**Computed mean nearest-neighbour distance and band gap for crystals of space group C222_1**

The table below lists the mean nearest-neighbour distance and band gap of 6 crystals of space group C222_1, as calculated with PBEsol in VASP.

```
crystal,mean nearest-neighbour distance (Å),band gap (eV)
LaGaSb2,2.9086,0.000
MgZnHgTe3,2.7179,0.829
SiSe2,2.2919,1.796
SiS2,2.1346,2.523
TiO2,1.8063,3.301
SiO2,1.6151,5.586
```

The band gap ranges from 0.000 eV for LaGaSb2 to 5.586 eV for SiO2. Without exception, the crystals stand in opposite orders when arranged by band gap and by mean nearest-neighbour distance.